### Minimum direct gaps of crystals that contain oxygen

For 17 crystals that contain oxygen, the table gives minimum direct gaps. The values come from revPBE calculations that I run in ABINIT. Before these calculations, PBEsol serves to relax the crystal structures. The column with the mean atomic mass needs no calculation beyond the formula.

| crystal | structure | mean atomic mass (u) | minimum direct gap (eV) |
|---|---|---|---|
| NaO3F | P2_13 | 18.0 | 2.76 |
| Al2SiO5 | C2/c | 20.3 | 5.92 |
| Al2SiO5 | P-1 | 20.3 | 5.83 |
| MgZnO2 | P-6m2 | 30.4 | 2.27 |
| SrCaTi2O6 | I-42m | 31.9 | 2.33 |
| CaTi2PbO6 | I-42m | 43.9 | 1.93 |
| Y2TaNbO8 | P-4m2 | 48.3 | 2.46 |
| Ba2SiO4 | Pnma | 52.4 | 5.01 |
| Sr2ZrHfO6 | P4/mmm | 54.1 | 3.83 |
| Hf3TiO8 | P-43m | 59.3 | 3.55 |
| ZrTiPb2O6 | I4mm | 64.9 | 2.69 |
| ZrTiPb2O6 | P4mm | 64.9 | 2.96 |
| BaSn2PbO6 | Pmm2 | 67.8 | 1.81 |
| SnPbO3 | P4mm | 74.8 | 2.15 |
| ZrHfPb2O6 | P4mm | 78.0 | 2.58 |
| BaHf2PbO6 | Pmm2 | 79.8 | 3.84 |
| HfPbO3 | cubic perovskite | 86.7 | 2.60 |

The minimum direct gap is largest for Al2SiO5 (C2/c), at 5.92 eV, and smallest for BaSn2PbO6, at 1.81 eV. In this table, the minimum direct gap does not follow the mean atomic mass in any clear way. The mean minimum direct gap is 5.59 eV among the crystals that contain silicon (there are 3) and 2.70 eV among the others.

Keep in mind that calculations like these say nothing about whether each crystal can be made. Some exist only on paper.